# Results for crystals of four elements: formation energy, band gap and maximum zone-centre phonon frequency without LO shift

For 7 crystals of four elements, the table gives the formation energy, band gap and maximum zone-centre phonon frequency without LO shift as we calculate them with LDA, using GPAW.

```
crystal,formation energy (eV/atom),band gap (eV),"max. phonon at Γ, no LO shift (cm⁻¹)"
ZnGaNiBi (P3m1),-0.08,0.0,257.6
CdSnTeSe (P3m1),-0.28,0.0,162.2
CsMgAgSe2 (P-4m2),-0.41,0.4,262.7
MgCd2Te2S (I-4m2),-0.60,1.1,293.2
Li2ZnSnS4 (I-42m),-0.98,1.7,410.2
Ca2ScTaO6 (P4/mmm),-3.42,1.9,849.0
Mg2SiSnN4 (I-4),-1.01,2.3,787.8
```

CdSnTeSe gives the lowest maximum zone-centre phonon frequency without LO shift we find in this table, 162.2 cm⁻¹, while Ca2ScTaO6 gives the highest maximum zone-centre phonon frequency without LO shift, 849.0 cm⁻¹. We see maximum zone-centre phonon frequency without LO shift and formation energy move in opposite directions in most rows: a crystal with a higher maximum zone-centre phonon frequency without LO shift usually has a lower formation energy. ZnGaNiBi and CdSnTeSe go against this tendency: ZnGaNiBi has the higher maximum zone-centre phonon frequency without LO shift (257.6 cm⁻¹ against 162.2 cm⁻¹), yet its formation energy is higher, −0.08 eV/atom against −0.28 eV/atom.